# Crystals that contain cerium compared by maximum atomic spin moment and formation energy

Here we compare maximum atomic spin moment and formation energy for 12 crystals that contain cerium. The values come from calculations with PBEsol, run in GPAW 26.7.0. The formula fixes the mean atomic mass. It is not an output of the calculations.

\begin{tabular}{lrrrr}
\hline
crystal & structure & max. spin moment of an atom (μB) & formation energy (eV/atom) & mean atomic mass (u) \\
\hline
Ce2AsO2 & I4/mmm & 0.48 & -2.6945 & 77.43 \\
Ce2BiSb & R-3m & 0.68 & -0.8715 & 152.75 \\
CeAgSb2 & P4/nmm & 0.48 & -0.6718 & 122.88 \\
Ce2AlBiO6 & P4/mmm & 1.09 & -2.2188 & 61.22 \\
Na3CeF6 & Fm-3m & 0.78 & -2.9598 & 32.31 \\
LaCeH6 & R-3m & 0.85 & -0.5729 & 35.63 \\
CeAgSn & P6\_3mc & 0.76 & -0.4904 & 122.23 \\
CeZn5 & P6/mmm & 0.46 & -0.2379 & 77.84 \\
CaCeSbO & P4/nmm & 0.71 & -1.7687 & 79.49 \\
Ce2SbO2 & I4/mmm & 0.49 & -2.6528 & 86.80 \\
LaCeSb2Te2 & P4mm & 0.55 & -1.2193 & 129.62 \\
CeLu2H9 & P-3m1 & 0.72 & -0.5695 & 41.59 \\
\hline
\end{tabular}

Formation energy spans from -2.9598 eV/atom for Na3CeF6 to -0.2379 eV/atom for CeZn5. So CeZn5 has the highest formation energy and Na3CeF6 the lowest formation energy. Knowing the mean atomic mass of a crystal here does not help predict its formation energy. Compare Ce2AsO2 with CeZn5. Their mean atomic mass values, 77.43 u and 77.84 u, nearly match. Their formation energy values, -2.6945 eV/atom and -0.2379 eV/atom, clearly do not.